### Calculated formation energy, mean nearest-neighbour distance and density of crystals of space group P4/mmm

This table gives calculated values, not measured ones: the formation energy, mean nearest-neighbour distance and density of 10 crystals of space group P4/mmm, obtained with PBEsol in GPAW.

```
crystal     formation energy (eV/atom)  mean nearest-neighbour distance (Å)  density (g/cm³)
ZrHfGe2O6                       −2.122                                 2.21              6.3
BaSiB12                          0.031                                 1.89              3.3
TiTaGe2O6                       −1.990                                 2.05              6.4
K4NiPtH4                        −0.128                                 2.07              3.6
Sr4Fe3WO12                      −2.276                                 2.07              6.4
GaCuRe2                          0.436                                 2.58             15.6
Al3Pt                           −0.463                                 2.71              7.4
Cs2CuAsF6                       −2.090                                 2.25              4.9
CuAu                            −0.056                                 2.70             15.0
TaWGe2                           0.458                                 2.58             12.4
```

Al3Pt has the largest mean nearest-neighbour distance in the table, at 2.71 Å, and BaSiB12 the smallest, at 1.89 Å. Crystals with a larger mean nearest-neighbour distance mostly have a higher density as well. Counter to this tendency, the density of Al3Pt (7.4 g/cm³) is lower than that of GaCuRe2 (15.6 g/cm³), even though the mean nearest-neighbour distance of Al3Pt is larger (2.71 Å vs 2.58 Å). The mean nearest-neighbour distance hardly separates Al3Pt (2.71 Å) from CuAu (2.70 Å), while the density does: 7.4 g/cm³ against 15.0 g/cm³.